### Table of density, band gap and volume per atom for crystals of three elements

This file holds density, band gap and volume per atom for 7 crystals of three elements. The values come from PBE+D3(BJ) calculations run in CP2K.

| crystal | density (g/cm³) | band gap (eV) | volume per atom (Å³) |
|---|---|---|---|
| AgAuTe (Fddd) | 9.1 | 0.000 | 26.21 |
| AgSbS2 (R-3m) | 5.8 | 0.000 | 20.86 |
| Zn2TeSe (Pmn2_1) | 5.5 | 0.839 | 25.66 |
| Sr4BiSb (Fmm2) | 5.0 | 0.000 | 37.50 |
| Mg5Sn2O7 (C2/m) | 4.5 | 1.064 | 12.48 |
| Ca2BrN (R-3m) | 3.6 | 2.349 | 19.97 |
| SiGeO4 (C222_1) | 3.3 | 4.125 | 13.84 |

The volume per atom is largest for Sr4BiSb and smallest for Mg5Sn2O7. The values are 37.50 Å³ and 12.48 Å³. The table shows a trend. Where the band gap is larger, the volume per atom is mostly smaller. The trend does not hold for Zn2TeSe and AgSbS2. Band gap: 0.839 eV for Zn2TeSe, 0.000 eV for AgSbS2. Volume per atom: 25.66 Å³ for Zn2TeSe, 20.86 Å³ for AgSbS2. So Zn2TeSe has the larger band gap, but its volume per atom is larger.